## Computed mean nearest-neighbour distance, effective electron mass and onset of strong absorption for a set of crystals that contain beryllium

The following table contains the calculated mean nearest-neighbour distance, effective electron mass and onset of strong absorption for 9 crystals that contain beryllium. All values were obtained with r2SCAN in VASP.

| crystal | structure | mean nearest-neighbour distance (Å) | electron mass (mₑ) | onset of absorption above 10 per μm (eV) |
|---|---|---|---|---|
| ZnBeSn2As4 | I-42m | 2.39 | 0.13 | 1.819 |
| ZnBeSi2As4 | I-42m | 2.30 | 0.17 | 2.329 |
| Mg3BeGe4P8 | C2 | 2.33 | 0.30 | 2.421 |
| MgBe3Ge4P8 | C2 | 2.23 | 0.56 | 2.667 |
| Zn3Be2TeS4 | R3m | 2.27 | 0.24 | 4.154 |
| Be8S7O | Imm2 | 1.96 | 0.62 | 5.536 |
| BeS | P4_2/mnm | 2.09 | 0.46 | 5.881 |
| Be4SO3 | Imma | 1.69 | 0.55 | 6.971 |
| BeO | P4_2/mnm | 1.61 | 0.58 | 8.777 |

When the crystals were compared pairwise, the one with the higher onset of strong absorption usually had the smaller mean nearest-neighbour distance. For Mg3BeGe4P8 and ZnBeSi2As4, the relation was reversed: Mg3BeGe4P8 had the higher onset of strong absorption (2.421 eV, compared with 2.329 eV), yet its mean nearest-neighbour distance (2.33 Å) was larger than that of ZnBeSi2As4 (2.30 Å).